Table of crystals of three elements with mean nearest-neighbour distance, transverse speed of sound and Young's modulus

The following table holds mean nearest-neighbour distance, transverse speed of sound and Young's modulus of 17 crystals of three elements, as computed with rev-vdW-DF2 in CP2K. The column of mean atomic mass comes from the chemical formula alone.

| crystal | structure | mean atomic mass (u) | mean nearest-neighbour distance (Å) | transverse speed of sound (km/s) | Young's modulus (GPa) |
|---|---|---|---|---|---|
| Pb4TeS3 | Pm-3m | 132 | 3.11 | 1.940 | 68.86 |
| LiIn2Ir | Heusler | 107 | 2.83 | 1.901 | 99.20 |
| Sc3InC | Pm-3m | 52 | 2.45 | 4.254 | 198.86 |
| Sc2ZnPd | Heusler | 65 | 2.87 | 2.571 | 104.67 |
| Si2GeSn | P-4m2 | 62 | 2.50 | 3.264 | 105.99 |
| SrSnO3 | cubic perovskite | 51 | 2.23 | 3.864 | 220.72 |
| SrGeO3 | cubic perovskite | 42 | 2.09 | 4.450 | 281.54 |
| ScAuSn | half-Heusler | 120 | 2.81 | 2.288 | 117.69 |
| HfNbC2 | P4/mmm | 74 | 2.27 | 4.448 | 493.80 |
| Cd2SeS | P-4m2 | 84 | 2.60 | 1.694 | 39.63 |
| Zn2SeS | P-4m2 | 60 | 2.39 | 2.491 | 75.09 |
| ScNiSb | half-Heusler | 75 | 2.65 | 3.177 | 164.28 |
| YAuSn | half-Heusler | 135 | 2.91 | 2.184 | 108.23 |
| Hg2SeS | P-4m2 | 128 | 2.63 | 1.227 | 31.06 |
| Sc3GaC | Pm-3m | 43 | 2.41 | 4.630 | 204.54 |
| RuSbAs | Pmn2_1 | 99 | 2.54 | 3.237 | 212.89 |
| In3AsP2 | I-4m2 | 80 | 2.60 | 2.362 | 70.07 |

The Young's modulus and the transverse speed of sound tend to rise together here: a higher Young's modulus usually comes with a higher transverse speed of sound. Not every pair follows the pattern. For ScAuSn and Sc2ZnPd, the Young's moduli are 117.69 GPa and 104.67 GPa, so ScAuSn has the higher Young's modulus, yet the transverse speeds of sound are 2.288 km/s and 2.571 km/s, and the transverse speed of sound of ScAuSn is the lower one. Mean Young's modulus: 299.07 GPa for the 3 crystals that contain carbon, 121.42 GPa for all others. The Young's modulus is highest for HfNbC2 (493.80 GPa) and lowest for Hg2SeS (31.06 GPa).